### Crystals that contain oxygen, computed band gap, mean nearest-neighbour distance and formation energy

Listed here are 15 crystals that contain oxygen together with their band gap, mean nearest-neighbour distance and formation energy, each calculated with PBE in VASP.

```
crystal,band gap (eV),mean nearest-neighbour distance (Å),formation energy (eV/atom)
Lu4PClO4 (C2/m),0.59,2.297,-2.9865
YbMnO2 (R-3m),0.45,2.279,-2.3263
K2ScTa2O8 (P4/mmm),0.00,2.252,-2.3123
Ba2TaInO6 (P4/mmm),0.81,2.204,-2.6054
Ba3Ti2TaO9 (P4/mmm),0.00,2.172,-3.0489
Ta3SnO6 (P6_3/mcm),0.00,2.160,-2.1803
LuYIn2O6 (I-42m),1.85,2.154,-2.2209
Mg2In2O5 (C2/m),1.75,2.095,-2.0001
Na4TaSb3O12 (P-1),1.87,2.068,-1.8385
Cs2NaLiSiO4 (P1),3.27,2.067,-2.0792
RuBiO3 (R3m),0.00,2.067,-0.8366
InCuO (C2/m),0.00,2.001,-0.4510
ReO3 (ReO3 type),0.00,1.897,-1.5853
GeSn3O8 (P3),2.05,1.868,-1.3560
MgZnSiO4 (C2/m),3.12,1.791,-2.3372
```

The highest formation energy in the table belongs to InCuO, at -0.4510 eV/atom. The lowest belongs to Ba3Ti2TaO9, at -3.0489 eV/atom. A larger mean nearest-neighbour distance generally goes together with a lower formation energy in this table. The tendency does not hold for Mg2In2O5 and MgZnSiO4. Although the mean nearest-neighbour distance of Mg2In2O5 is larger (2.095 Å, compared with 1.791 Å), its formation energy of -2.0001 eV/atom is higher than the -2.3372 eV/atom of MgZnSiO4. The same departure is seen for YbMnO2 relative to Ba3Ti2TaO9. Although YbMnO2 has the larger mean nearest-neighbour distance (2.279 Å against 2.172 Å for Ba3Ti2TaO9), its formation energy, -2.3263 eV/atom, is higher than that of Ba3Ti2TaO9, which is -3.0489 eV/atom. The calculations say nothing about whether all of these crystals can be made. Some of them have not been made and exist only as proposals.